Below are 8 films that contain nickel with their density of states near the Fermi level and work function. All values are calculated, with LDA in SIESTA 5.4.2. All calculations start from structures that I relaxed earlier with PBEsol.

| crystal | crystal structure | film | DOS within 0.2 eV of the Fermi level (states/eV per atom) | work function (eV) |
|---|---|---|---|---|
| NiPt(11-20) | R-3m | 5.4 Å | 1.889 | 5.05 |
| Ni5Pd2(100) | C2/m | 8.0 Å | 1.832 | 4.75 |
| Ni2Ir3(100) | C2/m | 3.8 Å | 1.806 | 5.42 |
| Fe2CoNi(110) | Pmmm | 6.1 Å | 1.187 | 4.98 |
| NiPtMo(100) | Imm2 | 6.7 Å | 1.113 | 4.75 |
| VNi2(110) | Immm | 10.2 Å | 0.916 | 4.93 |
| ZnNi(110) | P4/mmm | 7.5 Å | 0.483 | 4.29 |
| NiGe(001) | Pnma | 11.5 Å | 0.456 | 4.51 |

The work function of Ni2Ir3(100), 5.42 eV, is the largest in the table, and that of ZnNi(110), 4.29 eV, is the smallest. The work function tends to grow with the density of states near the Fermi level, with some exceptions. I note Ni5Pd2(100) and Fe2CoNi(110) as one departure from the rule. The density of states near the Fermi level of Ni5Pd2(100) (1.832 states/eV per atom) is higher than that of Fe2CoNi(110) (1.187 states/eV per atom), and still its work function, 4.75 eV, is smaller than 4.98 eV.